Listed here are 9 crystals of two elements together with their shear modulus, bulk modulus, mean nearest-neighbour distance and Poisson's ratio. The values were computed with HSE06 in the unnamed code.

```
crystal,structure,shear modulus (GPa),bulk modulus (GPa),mean nearest-neighbour distance (Å),Poisson's ratio
PdGe,NiAs type,24.70,137,2.558,0.415
Nb2Ru,I4/mmm,71.52,240,2.750,0.364
InNi3,I4/mmm,53.21,166,2.573,0.355
RuO2,rutile,124.97,302,1.910,0.318
Ga2Ru,P4/mmm,75.97,148,2.534,0.281
Al3Co2,P-3m1,83.92,156,2.390,0.272
ZrSn2,Cmcm,56.48,92,2.965,0.246
TaN,WC type,276.47,373,2.219,0.203
MoP2,Cmc2_1,148.15,196,2.256,0.198
```

The highest Poisson's ratio in the table is that of PdGe, at 0.415, and the lowest is that of MoP2, at 0.198. In general, the Poisson's ratio is lower where the shear modulus is higher. One departure from this concerns RuO2 and ZrSn2. Although the shear modulus of RuO2 is higher, at 124.97 GPa against 56.48 GPa, its Poisson's ratio is higher, at 0.318 against 0.246.